I ran RPBE calculations in SIESTA 5.4.2 on 14 crystals that contain titanium, and the table below collects their mean nearest-neighbour distance and formation energy. I took the mean atomic mass from the formula, not from the calculations.

| crystal | structure | mean nearest-neighbour distance (Å) | formation energy (eV/atom) | mean atomic mass (u) |
|---|---|---|---|---|
| Ti2O3 | R-3c | 2.03 | -2.78 | 29 |
| Ti2MnCdO6 | R-3 | 1.96 | -2.32 | 36 |
| TiP | P6_3/mmc | 2.49 | -1.19 | 39 |
| Ti2Nb2VN5 | I4mm | 2.12 | -1.34 | 40 |
| Sr2ZrTiO6 | Pmm2 | 2.11 | -3.12 | 41 |
| TiTaAl9Mo | Fmm2 | 2.70 | -0.35 | 47 |
| HfTiO4 | C2/m | 1.99 | -3.16 | 48 |
| HfTi2N3 | C2/m | 2.17 | -1.73 | 53 |
| HfTiSi4 | F222 | 2.61 | -0.48 | 56 |
| Zr3HfTiN5 | Imm2 | 2.25 | -1.74 | 57 |
| TiGe | rock salt | 2.64 | -0.41 | 60 |
| HfTiN2 | P4/mmm | 2.22 | -1.75 | 64 |
| Cs2BaTiS4 | P-3m1 | 3.01 | -1.34 | 72 |
| TiWN | P3m1 | 2.11 | -0.79 | 82 |

As a rule, the formation energy is higher where the mean nearest-neighbour distance is larger, with some exceptions. Compare Zr3HfTiN5 with TiWN: Zr3HfTiN5 has the larger mean nearest-neighbour distance (2.25 Å versus 2.11 Å), but a formation energy (-1.74 eV/atom) that is lower than that of TiWN (-0.79 eV/atom). With mean nearest-neighbour distances of 2.12 Å and 2.11 Å, Ti2Nb2VN5 and Sr2ZrTiO6 are almost alike. Their formation energies, -1.34 eV/atom and -3.12 eV/atom, are not. The crystals that contain oxygen, 4 in number, average -2.84 eV/atom in formation energy, while the rest average -1.11 eV/atom.